### Point defects in crystals that contain gallium, maximum shift of a host atom and defect formation energy

Below are maximum shift of a host atom and defect formation energy of 13 point defects in crystals that contain gallium, calculated with PET-OMat-S using UPET.

```
crystal	crystal structure	defect	max. shift of a host atom (Å)	defect formation energy (eV)
AlGa2In2As5	R3m	Al-on-As antisite (next to 1 Al and 3 In), cell of 40 atoms	0.17	2.24
Ga2B3N5	Cm	N vacancy (site 5 of 5), cell of 29 atoms	0.40	3.66
Ti2AlGa	Cmmm	Al vacancy, +0.75% biaxial strain in the (100) plane, cell of 31 atoms	0.04	2.36
GaAlAs2	R3m	As-on-Al antisite, cell of 28 atoms	0.14	2.18
SrGa2NiPt	P4/nmm	Sr interstitial, cell of 31 atoms	2.43	3.11
AlGa2InO6	R3	In vacancy, cell of 39 atoms	0.37	7.34
LiGaPd2	Heusler	Pd vacancy, cell of 31 atoms	0.18	1.43
AlGa2SbAs2	Cm	Ga interstitial, cell of 37 atoms	0.15	1.26
Al7Ga	Cmmm	Ga-on-Al antisite (next to 12 Al), cell of 32 atoms	0.02	0.12
Ga3InN4	P6_3mc	Ga interstitial, cell of 49 atoms	1.19	5.61
Al4GaP5	Cm	Cu interstitial, cell of 31 atoms	0.07	1.25
AlGaSbP	Pmm2	Cu interstitial, cell of 33 atoms	0.14	1.21
GaIn3As4	P-43m	In vacancy, cell of 31 atoms	0.32	2.93
```

The defect formation energy and the maximum shift of a host atom tend to move together: higher defect formation energy, larger maximum shift of a host atom. An exception: the Al vacancy in Ti2AlGa has a higher defect formation energy than the Ga interstitial in AlGa2SbAs2 (2.36 eV, 1.26 eV), and still its maximum shift of a host atom is smaller (0.04 Å, 0.15 Å).

The maximum shift of a host atom ranges from 0.02 Å for the Ga-on-Al antisite in Al7Ga to 2.43 Å for the Sr interstitial in SrGa2NiPt. Split the table: the 8 crystals that contain aluminium average 0.14 Å in maximum shift of a host atom, the others 0.90 Å.

All defects are in the neutral state, with energies referenced to the pure elements as the source and sink of atoms.